Here we look at 6 crystals that contain oxygen. Their band gaps were calculated with PBE, using Quantum ESPRESSO, and are given in the table. Unlike the other columns, the mean atomic mass is taken from the formula and not from the calculations.

```
crystal,structure,band gap (eV),mean atomic mass (u)
In6WO12,R-3,1.8,56
Zr2HfSiO8,Pmm2,1.7,43
Ba2ZrHfS3O3,Cmmm,1.1,69
MgZn7O8,Pm,1.0,38
NbMn2MoO8,Pm,0.0,36
Mn3WO8,C2/m,0.0,40
```

Most of the time, the crystals whose band gap is larger are also the ones whose mean atomic mass is higher. This does not hold for In6WO12 and Ba2ZrHfS3O3, though: the band gap of In6WO12 is larger (1.8 eV compared with 1.1 eV), yet its mean atomic mass is lower than that of Ba2ZrHfS3O3 (56 u compared with 69 u).